The table lists the mean nearest-neighbour distance and surface energy of 9 films that contain strontium, calculated with MACE-MPA-0 in MACE.

<table>
<tr><th>crystal</th><th>crystal structure</th><th>film</th><th>mean nearest-neighbour distance (Å)</th><th>surface energy (J/m²)</th></tr>
<tr><td>SrAl2InSb(11-20)</td><td>P3m1</td><td>4.5 Å</td><td>2.91</td><td>0.461</td></tr>
<tr><td>Sr4Sb2O(100)</td><td>I4/mmm</td><td>9.9 Å</td><td>2.84</td><td>0.623</td></tr>
<tr><td>SrFePdGe2(100)</td><td>I-4m2</td><td>8.5 Å</td><td>2.58</td><td>1.020</td></tr>
<tr><td>SrCo2P2(101)</td><td>I4/mmm</td><td>10.6 Å</td><td>2.37</td><td>1.192</td></tr>
<tr><td>SrZrO2(11-20)</td><td>R3m</td><td>3.6 Å</td><td>2.15</td><td>0.394</td></tr>
<tr><td>SrZrTiPbO6(100)</td><td>I-4</td><td>8.6 Å</td><td>2.07</td><td>0.842</td></tr>
<tr><td>SrCuPbO3(100)</td><td>Imm2</td><td>3.5 Å</td><td>2.07</td><td>0.349</td></tr>
<tr><td>SrWO4(001)</td><td>I4_1/a</td><td>8.9 Å</td><td>1.95</td><td>0.481</td></tr>
<tr><td>Sr2CoReO6(100)</td><td>I4/m</td><td>5.6 Å</td><td>1.95</td><td>0.803</td></tr>
</table>

Values of the surface energy lie between 0.349 J/m², for SrCuPbO3(100), and 1.192 J/m², for SrCo2P2(101). Ordering the crystals by mean nearest-neighbour distance does not produce a recognizable trend in the surface energy. Averaged over the 6 crystals that contain oxygen, the surface energy is 0.582 J/m², against 0.891 J/m² for the other crystals.